Crystals of space group Pm, calculated density, maximum atomic spin moment, formation energy and mean nearest-neighbour distance

This page collects calculated density, maximum atomic spin moment, formation energy and mean nearest-neighbour distance for 8 crystals of space group Pm. The calculations used PBEsol in VASP.

```
crystal,density (g/cm³),max. spin moment of an atom (μB),formation energy (eV/atom),mean nearest-neighbour distance (Å)
MgZnCu2O4,5.05,0.2,-1.2358,1.931
TiV3CoPd3Si4,7.17,0.4,-0.6500,2.387
Co6Ni2Si3Ge,8.22,0.5,-0.4758,2.299
Co2Ru2Si3Ge,7.82,0.5,-0.5150,2.345
HfTiWMoO8,7.75,1.1,-2.5805,1.975
Fe3CoNi4,8.98,2.5,0.0050,2.436
MgCo3O4,4.98,2.5,-1.1364,1.910
Fe3Co3Ni5Pt,10.46,2.8,-0.0758,2.433
```

The highest formation energy in the table belongs to Fe3CoNi4, at 0.0050 eV/atom. The lowest belongs to HfTiWMoO8, at -2.5805 eV/atom. The formation energy tends to follow the mean nearest-neighbour distance. Higher values of one mostly come with higher values of the other. An example against the trend: TiV3CoPd3Si4 has a mean nearest-neighbour distance of 2.387 Å, Co6Ni2Si3Ge one of 2.299 Å. The formation energy of TiV3CoPd3Si4 is -0.6500 eV/atom, which is lower than -0.4758 eV/atom for Co6Ni2Si3Ge. The comparison of HfTiWMoO8 with MgCo3O4 gives one more exception. Here HfTiWMoO8 has the larger mean nearest-neighbour distance of the two, at 1.975 Å compared with 1.910 Å. But HfTiWMoO8 has a lower formation energy, at -2.5805 eV/atom compared with -1.1364 eV/atom for MgCo3O4. Averaged over the 3 crystals that contain oxygen, the formation energy is -1.6509 eV/atom. For the rest it is -0.3423 eV/atom.